# Computed lattice parameter b and lattice parameter a for crystals of space group Immm that contain nitrogen

What follows are the calculated lattice parameter b and lattice parameter a of 15 crystals of space group Immm that contain nitrogen. The method was PBE, and the program was Quantum ESPRESSO.

| crystal | b (Å) | a (Å) |
|---|---|---|
| Ti5CN4 | 4.26 | 3.014 |
| Sc3Al2N5 | 4.43 | 3.069 |
| HfTi2CN2 | 4.44 | 3.097 |
| TaNb2N3 | 4.42 | 3.112 |
| ZrHf4N5 | 4.55 | 3.217 |
| YSc4N5 | 4.61 | 3.243 |
| Sc3In2N5 | 4.59 | 3.257 |
| YSc2N3 | 4.67 | 3.280 |
| Zr3C2N | 4.67 | 3.305 |
| Lu2InN3 | 4.74 | 3.357 |
| Y2ScIn2N5 | 4.78 | 3.374 |
| Sc3S2N | 5.01 | 3.421 |
| La3Si2N3O4 | 3.73 | 3.642 |
| La3Ge2N3O4 | 3.88 | 3.797 |
| La3Sn2N3O4 | 4.14 | 4.082 |

The lattice parameter a and the lattice parameter b do not follow each other in any obvious way. At the top of the lattice parameter a scale sits La3Sn2N3O4, with 4.082 Å. At the bottom sits Ti5CN4, with 3.014 Å.